## Point defects in crystals that contain aluminium, distance to the site's neighbours and change in volume per atom

For 8 point defects in crystals that contain aluminium, distance to the site's neighbours and change in volume per atom were calculated with PET-MAD-S 1.6 in UPET 0.3.1, and the table gives the results.

<table>
<tr><th>crystal</th><th>crystal structure</th><th>defect</th><th>mean distance to neighbours (Å)</th><th>change in volume (%)</th></tr>
<tr><td>Al3Ni2</td><td>P-3m1</td><td>Pb-doped, cell of 30 atoms</td><td>2.786</td><td>2.3</td></tr>
<tr><td>Al4CuRh</td><td>I422</td><td>Cd-doped, cell of 24 atoms</td><td>3.036</td><td>1.8</td></tr>
<tr><td>MgAl2Se2S2</td><td>I4_1md</td><td>12.5% Cl</td><td>2.691</td><td>0.9</td></tr>
<tr><td>Al2AsP</td><td>R3m</td><td>14.3% Ge, −1.2% biaxial strain in the (0001) plane</td><td>2.385</td><td>0.4</td></tr>
<tr><td>Al5Ni2Cu3</td><td>Cm</td><td>25% Co</td><td>2.555</td><td>-0.1</td></tr>
<tr><td>Al3Ga3As4P2</td><td>P3m1</td><td>11.1% Si</td><td>2.362</td><td>-0.3</td></tr>
<tr><td>ZrTaAlC</td><td>P-6m2</td><td>25% Hf</td><td>2.247</td><td>-0.7</td></tr>
<tr><td>AlGaInAsP2</td><td>Cm</td><td>O-doped, cell of 36 atoms</td><td>2.344</td><td>-1.2</td></tr>
</table>

Change in volume per atom and distance to the site's neighbours tend to rise together in this table. The tendency fails for Pb-doped Al3Ni2 and Cd-doped Al4CuRh: change in volume per atom 2.3 % against 1.8 %, distance to the site's neighbours 2.786 Å against 3.036 Å. The crystal with the larger change in volume per atom, Pb-doped Al3Ni2, has the smaller distance to the site's neighbours. Mean change in volume per atom: -0.4 % for the 3 crystals that contain phosphorus, 0.8 % for the others. Change in volume per atom ranges from -1.2 % for O-doped AlGaInAsP2 to 2.3 % for Pb-doped Al3Ni2.